## A table of mean nearest-neighbour distance and formation energy for crystals of space group Pmmm

What follows is a table of 8 crystals of space group Pmmm with their mean nearest-neighbour distance and formation energy, each value calculated with PET-OMat-S in UPET.

| crystal | mean nearest-neighbour distance (Å) | formation energy (eV/atom) |
|---|---|---|
| Fe3CoNi2 | 2.5070 | −0.02 |
| Mn3Fe3Ge2 | 2.4661 | −0.10 |
| ZrNbMo2Si4 | 2.5541 | −0.22 |
| Ti2TaPdSi4 | 2.5557 | −0.39 |
| Ta2Al3Ru3 | 2.6662 | −0.44 |
| CoNiPdRu | 2.5776 | 0.20 |
| Na2In3Pb3 | 3.3924 | −0.11 |
| Cr3AlB4 | 1.9604 | −0.44 |

ZrNbMo2Si4 and CoNiPdRu have nearly the same mean nearest-neighbour distance, 2.5541 Å and 2.5776 Å, yet their formation energies differ clearly, at −0.22 eV/atom and 0.20 eV/atom. The mean nearest-neighbour distance and the formation energy do not seem to be connected in any obvious way here.